**Selected point defects in crystals that contain sulfur and their calculated defect formation energy and maximum shift of a host atom**

This table gives calculated values of the defect formation energy and maximum shift of a host atom for 20 point defects in crystals that contain sulfur. The calculations used SevenNet-0+D3(BJ) and were carried out in SevenNet.

```
crystal      crystal structure                                                               defect  defect formation energy (eV)  max. shift of a host atom (Å)
HfSnSe3S                  P3m1                                     O interstitial, cell of 25 atoms                        −1.621                           1.33
GaInS3                     R32                                  In-on-Ga antisite, cell of 30 atoms                        −0.096                           0.16
WMo3SeS7                  P3m1                                   Mo-on-W antisite, cell of 48 atoms                        −0.049                           0.02
WMoSeS3                   P3m1                                   W-on-Mo antisite, cell of 24 atoms                         0.140                           0.01
SnSeS                   P6_3mc                                     H interstitial, cell of 25 atoms                         0.140                           0.47
Sb2TeSeS                   R3m                                   Te-on-S antisite, cell of 35 atoms                         0.393                           0.17
Cd3Hg2Se2S3                R3m                   Hg-on-Se antisite (next to 4 Hg), cell of 40 atoms                         1.006                           0.30
BaS                  rock salt                                    Cu interstitial, cell of 33 atoms                         1.441                           0.28
SnS2                 CdI2 type                                   S-on-Sn antisite, cell of 27 atoms                         1.472                           0.09
SbSI                      Pnma                                         Sb vacancy, cell of 23 atoms                         2.263                           0.19
In2CS                      R3m                                          S vacancy, cell of 27 atoms                         2.294                           0.37
Zn3P2S8                  P-4n2                           Zn vacancy (site 1 of 2), cell of 25 atoms                         2.350                           0.75
W4Se3S5                     Pm                                     W interstitial, cell of 25 atoms                         2.373                           1.05
Zr3HfSe6S2                  Pm                           Se vacancy (site 1 of 6), cell of 23 atoms                         2.861                           0.16
WMoSe2S2                    Cm                                          W vacancy, cell of 35 atoms                         3.722                           0.09
W4Te3S5                     Pm                            S vacancy (site 1 of 5), cell of 23 atoms                         3.748                           0.22
WMoS4                    P-6m2  W vacancy, +2% biaxial strain in the (0001) plane, cell of 23 atoms                         4.423                           0.06
WMo3S8                    Pmm2                     S-on-Mo antisite (site 3 of 3), cell of 24 atoms                         5.034                           0.15
Mo4SeS7                     Pm                           Mo vacancy (site 1 of 4), cell of 23 atoms                         5.064                           0.24
ZnAl2S4                 spinel                                         Al vacancy, cell of 27 atoms                         5.603                           0.11
```

The highest defect formation energy in the table belongs to the Al vacancy in ZnAl2S4, with 5.603 eV. The lowest defect formation energy is that of the O interstitial in HfSnSe3S, with −1.621 eV. No evident connection between the defect formation energy and the maximum shift of a host atom can be discerned in these data. Taken as a group, the 3 crystals that contain tin reach a mean defect formation energy of −0.003 eV. The mean for the rest of the table is 2.504 eV. The defects are treated as neutral, and their energies refer to the exchange of atoms with the pure elements.